### Calculated mean nearest-neighbour distance and work function across films with (11-20) faces

This table covers 11 films with (11-20) faces. Its columns show the mean nearest-neighbour distance and work function. Each value is the result of a calculation with PBEsol, done in Quantum ESPRESSO.

```json
[
  {"crystal": "Sr2N(11-20)", "crystal structure": "R-3m", "film": "3.8 Å", "mean nearest-neighbour distance (Å)": 2.3371, "work function (eV)": 1.9},
  {"crystal": "SrLa(11-20)", "crystal structure": "WC type", "film": "11.6 Å", "mean nearest-neighbour distance (Å)": 3.5166, "work function (eV)": 2.6},
  {"crystal": "Zr2CS(11-20)", "crystal structure": "P6_3/mmc", "film": "8.5 Å", "mean nearest-neighbour distance (Å)": 2.3166, "work function (eV)": 3.2},
  {"crystal": "Na2TiBiS4(11-20)", "crystal structure": "–", "film": "8 Å, Ti at the surface", "mean nearest-neighbour distance (Å)": 2.4888, "work function (eV)": 3.5},
  {"crystal": "SrAl2(11-20)", "crystal structure": "P6/mmm", "film": "11.6 Å", "mean nearest-neighbour distance (Å)": 2.8998, "work function (eV)": 3.8},
  {"crystal": "Nb2CN(11-20)", "crystal structure": "R-3m", "film": "9.4 Å", "mean nearest-neighbour distance (Å)": 2.1027, "work function (eV)": 3.8},
  {"crystal": "Nb3VN4(11-20)", "crystal structure": "P-6m2", "film": "5.8 Å", "mean nearest-neighbour distance (Å)": 2.0133, "work function (eV)": 3.9},
  {"crystal": "ZrB2(11-20)", "crystal structure": "P6/mmm", "film": "6.3 Å", "mean nearest-neighbour distance (Å)": 1.9909, "work function (eV)": 4.0},
  {"crystal": "TiMoN2(11-20)", "crystal structure": "P-6m2", "film": "5.7 Å", "mean nearest-neighbour distance (Å)": 2.0022, "work function (eV)": 4.1},
  {"crystal": "TaVN2(11-20)", "crystal structure": "P-6m2", "film": "7.1 Å", "mean nearest-neighbour distance (Å)": 2.0224, "work function (eV)": 4.2},
  {"crystal": "WN(11-20)", "crystal structure": "wurtzite", "film": "7.2 Å", "mean nearest-neighbour distance (Å)": 1.9807, "work function (eV)": 4.2}
]
```

The work function and the mean nearest-neighbour distance tend to move in opposite directions. Where the work function is larger, the mean nearest-neighbour distance is usually smaller. SrAl2(11-20) and Zr2CS(11-20) go against the trend. The work function is 3.8 eV for SrAl2(11-20) and 3.2 eV for Zr2CS(11-20). But the mean nearest-neighbour distance is 2.8998 Å for SrAl2(11-20) and 2.3166 Å for Zr2CS(11-20), so it is larger for SrAl2(11-20). 3 crystals in the table contain strontium. Their mean work function is 2.8 eV. For the rest, it is 3.9 eV.